For 20 crystals of four elements, the elastic constant C13, density and elastic constant C12 given below were calculated with MACE-MPA-0 using MACE.

| crystal | structure | C13 (GPa) | density (g/cm³) | C12 (GPa) |
|---|---|---|---|---|
| Fe2Co2Au3Pt | P4mm | 117.85 | 14.23 | 113.8 |
| Pd2PtIrGe2 | P4/nmm | 126.01 | 12.76 | 139.6 |
| ZrTaCN | P3m1 | 147.50 | 10.55 | 189.2 |
| Zr2Hf2CN3 | P3m1 | 119.40 | 10.06 | 161.7 |
| Al3NiRhIr | P3m1 | 126.15 | 9.07 | 147.9 |
| TaVWSi6 | I4mm | 120.07 | 7.93 | 175.2 |
| CuGeBiSe | R3m | 30.19 | 6.60 | 36.9 |
| ZnGa2SnO6 | P-6m2 | 88.15 | 5.80 | 400.8 |
| Ca2SnPbO6 | P4/mmm | 76.56 | 5.79 | 116.2 |
| YAl2InO6 | R32 | 75.18 | 5.66 | 621.7 |
| YScGa2O6 | R3 | 104.52 | 5.26 | 130.5 |
| ScAlIn2N4 | I-4 | 102.93 | 5.23 | 106.4 |
| Mg3ZnSn2O8 | R-3m | 93.78 | 5.11 | 103.2 |
| Al2Ga2InSb5 | R3m | 26.82 | 4.91 | 31.6 |
| LiTlSnP2 | P-4m2 | 23.79 | 4.62 | 24.4 |
| LiGaSeS | P3m1 | 17.29 | 4.30 | 56.4 |
| MgSnAsP | R3m | 25.95 | 3.83 | 47.0 |
| Na2Li4InSb | R-3m | 11.89 | 3.07 | 14.9 |
| Na3AsH6O7 | R3 | 25.80 | 2.55 | 24.7 |
| Al4AsP3O16 | I-4 | 15.25 | 2.22 | 2.4 |

The elastic constant C12 ranges from 2.4 GPa for Al4AsP3O16 to 621.7 GPa for YAl2InO6. In most cases the elastic constant C12 is higher where the elastic constant C13 is higher. The tendency does not hold for Fe2Co2Au3Pt and YAl2InO6: the elastic constant C13 of Fe2Co2Au3Pt is higher (117.85 GPa against 75.18 GPa), while its elastic constant C12 is lower (113.8 GPa against 621.7 GPa). The tendency likewise fails for Pd2PtIrGe2 and ZnGa2SnO6, since Pd2PtIrGe2 combines the higher elastic constant C13, 126.01 GPa against 88.15 GPa, with a lower elastic constant C12, 139.6 GPa against 400.8 GPa.

Some of these crystals exist only on paper, and calculations of this kind cannot show whether all of them can be made.